## Calculated refractive index at 193 nm, refractive index at 589 nm, median optical transition energy and onset of strong absorption: crystals that contain lead

11 crystals that contain lead, refractive index at 193 nm, refractive index at 589 nm, median optical transition energy and onset of strong absorption. All values calculated with r2SCAN (shifted to the HSE06 gap) in VASP.

| crystal | structure | refractive index at 193 nm | refractive index at 589 nm | median optical transition energy (eV) | onset of absorption above 10 per μm (eV) |
|---|---|---|---|---|---|
| SnPbO3 | cubic perovskite | 2.10 | 2.28 | 7.725 | 4.8 |
| CsPbI3 | Cmcm | 1.44 | 2.31 | 5.477 | 3.3 |
| HfSnPb2O6 | P4/mmm | 2.34 | 2.38 | 7.424 | 4.5 |
| ZrSnPb2O6 | P4/mmm | 2.53 | 2.40 | 7.199 | 4.5 |
| Ta2PbBi2O9 | I4/mmm | 2.94 | 2.42 | 7.491 | 4.7 |
| HfPbO3 | cubic perovskite | 2.64 | 2.44 | 7.319 | 4.2 |
| TaAlPb2O6 | P4/mmm | 2.46 | 2.45 | 7.344 | 4.4 |
| PbZrO3 | cubic perovskite | 2.74 | 2.48 | 7.050 | 4.1 |
| PbTiO3 | cubic perovskite | 2.65 | 2.73 | 6.625 | 3.8 |
| PbSe2 | Pbcn | 1.07 | 3.24 | 3.447 | 1.1 |
| Pb3Te2Se | I4/mmm | 1.16 | 6.63 | 2.571 | 1.6 |

Refractive index at 589 nm: maximum 6.63 (Pb3Te2Se), minimum 2.28 (SnPbO3). In most cases, the higher the onset of strong absorption, the lower the refractive index at 589 nm. TaAlPb2O6 and CsPbI3 depart from this. The onset of strong absorption of TaAlPb2O6 is higher (4.4 eV against 3.3 eV), but its refractive index at 589 nm is higher (2.45 against 2.31).